# Computed volume per atom and density for a set of crystals of space group Pm-3m

All entries in the table below, the volume per atom and density of 8 crystals of space group Pm-3m, are results of calculations with r2SCAN performed in GPAW 26.7.0.

\begin{tabular}{lrr}
\hline
crystal & volume per atom (Å³) & density (g/cm³) \\
\hline
CaAl6 & 32.7 & 1.5 \\
K3NaH4 & 20.4 & 1.5 \\
CaGa6 & 29.5 & 3.7 \\
Ba3SrS4 & 32.1 & 4.1 \\
Y3ScS4 & 20.3 & 4.5 \\
Ba3SiO & 31.3 & 4.8 \\
As & 19.8 & 6.3 \\
Hf4CN3 & 11.8 & 13.5 \\
\hline
\end{tabular}

As a rule, crystals with a higher density tend to have a smaller volume per atom, though the tendency is not strict. Compare Ba3SrS4 with K3NaH4. Although Ba3SrS4 has the higher density (4.1 g/cm³ versus 1.5 g/cm³), its volume per atom of 32.1 Å³ is larger than that of K3NaH4, which is 20.4 Å³. The atoms of Ba3SrS4 take up more room than those of K3NaH4, yet Ba3SrS4 is the denser crystal. This is because its atoms are heavier on average: 78 u for Ba3SrS4 against 18 u for K3NaH4. The volume per atom is largest for CaAl6 (32.7 Å³) and smallest for Hf4CN3 (11.8 Å³).